The following table brings together 20 phosphorus-doped crystals, with substitution energy and change in volume per atom for each, as calculated with MACE-MPA-0 in the program MACE.

```
crystal     crystal structure                     defect  substitution energy (eV)  change in volume (%)
Mg2As2O7                 C2/m  P-doped, cell of 33 atoms                      -3.9                 -2.53
Cd2TeSe                  P3m1  P-doped, cell of 36 atoms                       0.9                 -1.90
Ti2GaAs3                P-6m2  P-doped, cell of 24 atoms                      -0.3                 -1.85
BaRh2As2               I4/mmm  P-doped, cell of 25 atoms                      -0.4                 -0.74
VSiC2                    P3m1  P-doped, cell of 48 atoms                       0.5                 -0.70
Cu2GeS3                  Imm2  P-doped, cell of 30 atoms                       0.7                 -0.43
WSi2                   P6_222  P-doped, cell of 27 atoms                       0.4                 -0.14
NbSnS2               P6_3/mmc  P-doped, cell of 32 atoms                       1.4                 -0.11
ScS                 rock salt  P-doped, cell of 32 atoms                       0.4                  0.43
Nb3B2                  P4/mbm  P-doped, cell of 30 atoms                      -0.4                  1.54
Nb2C                CdI2 type  P-doped, cell of 27 atoms                       0.9                  2.39
TaWCN                    Pmm2  P-doped, cell of 32 atoms                       0.6                  2.58
TiTaC2                   R-3m  P-doped, cell of 28 atoms                       0.9                  2.81
Hf3CN2                  P-3m1  P-doped, cell of 24 atoms                       1.3                  2.97
Ti4C3N                   R-3m  P-doped, cell of 32 atoms                       2.8                  3.25
Al3GaIn2N6               P3m1  P-doped, cell of 36 atoms                       2.3                  3.90
Al2O3                     R-3  P-doped, cell of 40 atoms                       9.1                  4.71
Si3C                     P3m1  P-doped, cell of 32 atoms                       0.0                  6.27
BN                   wurtzite  P-doped, cell of 36 atoms                       8.1                  7.30
Li3TaO4                  C2/c  P-doped, cell of 32 atoms                       7.3                  8.76
```

Of all the crystals listed, P-doped Li3TaO4 has the largest change in volume per atom, namely 8.76 %, and P-doped Mg2As2O7 the smallest, namely -2.53 %. In most cases, the crystals with the larger change in volume per atom are also the ones with the higher substitution energy. P-doped Si3C and P-doped NbSnS2 go against the tendency: P-doped Si3C has the larger change in volume per atom of the two (6.27 % against -0.11 %), while its substitution energy is lower (0.0 eV against 1.4 eV). The 3 crystals in the table that contain arsenic have a mean change in volume per atom of -1.71 %, compared with 2.57 % for the rest. Each defect is neutral, and its energy is given for atoms traded with the pure elements.